Sheets that contain selenium: band gap, electron affinity and ionisation energy

I ran PBE calculations in Quantum ESPRESSO for 13 sheets that contain selenium, and the table gives the resulting band gap, electron affinity and ionisation energy. Structural relaxation was carried out separately, with PBEsol, prior to these calculations.

| crystal | band gap (eV) | electron affinity (eV) | ionisation energy (eV) |
|---|---|---|---|
| WSeC | 0.0 | 4.1 | 4.2 |
| Sn2SeS | 1.0 | 3.3 | 4.3 |
| WMoTeSe3 | 1.4 | 3.6 | 5.0 |
| HgBiSe2S | 0.7 | 4.5 | 5.2 |
| PdPtSe2S2 | 1.3 | 4.0 | 5.3 |
| P2Se3 | 1.8 | 3.6 | 5.4 |
| Bi2Te2Se | 0.9 | 4.5 | 5.4 |
| PtSnSe4 | 0.8 | 4.6 | 5.4 |
| BiSb3Se6 | 0.6 | 4.9 | 5.5 |
| CrPSe4 | 0.3 | 5.2 | 5.5 |
| Hf2Se3S | 0.6 | 5.0 | 5.6 |
| GeSnSe3S | 0.3 | 5.6 | 5.9 |
| Sn3Se4S2 | 1.0 | 5.1 | 6.2 |

Crystals with a larger electron affinity tend to have a higher ionisation energy as well, although the trend is not strict. This does not hold for HgBiSe2S and P2Se3. Although the electron affinity of HgBiSe2S is larger (4.5 eV compared with 3.6 eV), its ionisation energy is lower (5.2 eV compared with 5.4 eV). The highest ionisation energy in the table belongs to Sn3Se4S2 (6.2 eV), and the lowest to WSeC (4.2 eV).